**Sheets that contain tellurium: calculated minimum direct gap and electron affinity**

This memo covers 11 sheets that contain tellurium. Their minimum direct gap and electron affinity come from LDA calculations run in GPAW with local orbitals and are given in the table that follows. Before these calculations, all structures had been relaxed with rev-vdW-DF2.

| crystal | form | minimum direct gap (eV) | electron affinity (eV) |
|---|---|---|---|
| Ge4TeSe3 | 2 layers | 0.71 | 3.829 |
| WMoTe2Se2 | single layer | 1.26 | 3.820 |
| MoTe2 | 3 layers | 1.00 | 4.183 |
| Ge2TeSe | single layer | 0.69 | 3.882 |
| WTeSe | 4 layers | 1.31 | 3.593 |
| Ge4TeSeS2 | single layer | 1.12 | 3.659 |
| GaTe | 3 layers | 0.85 | 4.200 |
| GeSnTeSe | 4 layers | 0.63 | 4.255 |
| Sb2Te2Se | 2 layers | 0.26 | 4.688 |
| Pb2TeSe | single layer | 0.91 | 3.690 |
| Sn2TeSe | 2 layers | 0.64 | 3.805 |

The table shows an inverse tendency between minimum direct gap and electron affinity. A larger minimum direct gap mostly comes with a smaller electron affinity. A counterexample: MoTe2 (minimum direct gap 1.00 eV, electron affinity 4.183 eV) and Sn2TeSe (minimum direct gap 0.64 eV, electron affinity 3.805 eV). The minimum direct gap of MoTe2 is larger, yet its electron affinity is larger. WMoTe2Se2 and Pb2TeSe are a further exception. The minimum direct gap is larger for WMoTe2Se2 (1.26 eV) than for Pb2TeSe (0.91 eV), but the electron affinity does not follow, since 3.820 eV for WMoTe2Se2 is larger than 3.690 eV for Pb2TeSe.